## Calculated surface energy and density of states near the Fermi level of films with (100) faces

Listed here are 17 films with (100) faces with their surface energy and density of states near the Fermi level, all calculated with PBE using FLEUR.

```
crystal        crystal structure    film  surface energy (J/m²)  DOS within 0.2 eV of the Fermi level (states/eV per atom)
Ag3Sn(100)                  Pmmn   9.8 Å                   0.56                                                        0.3
SrPd2As2(100)             I4/mmm   8.9 Å                   0.71                                                        0.4
Li3Mg2(100)                 C2/m   7.2 Å                   0.79                                                        0.6
Ag3Pd(100)                  Pnnm  10.0 Å                   0.90                                                        0.3
TiAu3(100)                I4/mmm   8.5 Å                   1.16                                                        0.7
CoNi3Pt2(100)               C2/m   6.4 Å                   1.36                                                        1.4
TiGa3(100)                I4/mmm   7.6 Å                   1.42                                                        0.8
TiGe2(100)                  Fddd   6.3 Å                   1.53                                                        0.9
Ni2SiGe(100)              Pmn2_1   6.8 Å                   1.58                                                        0.5
NiCu5(100)                  C2/m  11.4 Å                   1.62                                                        0.4
Zr2Zn(100)                I4/mmm   4.9 Å                   1.65                                                        1.2
ZrHfSi2(100)              P2_1/m  10.6 Å                   1.80                                                        0.5
Ni3Pd2(100)                 C2/m  11.2 Å                   1.83                                                        1.6
FeNi3(100)                  Pmmn   8.1 Å                   2.00                                                        1.1
PdIr4(100)                  C2/m  11.9 Å                   2.45                                                        1.2
HfCo2Si2(100)             I4/mmm   9.3 Å                   2.57                                                        0.9
Ni4ReMo(100)                C2/m   3.8 Å                   2.58                                                        2.2
```

At 2.58 J/m², the surface energy of Ni4ReMo(100) is the highest in the table. The surface energy of Ag3Sn(100), at 0.56 J/m², is the lowest. The densities of states near the Fermi level and surface energies broadly rise together: crystals with a higher density of states near the Fermi level mostly show a higher surface energy. One departure from the tendency involves CoNi3Pt2(100) and ZrHfSi2(100). Although CoNi3Pt2(100) has the higher density of states near the Fermi level of the two, at 1.4 states/eV per atom against 0.5 states/eV per atom, its surface energy of 1.36 J/m² is lower than the 1.80 J/m² of ZrHfSi2(100).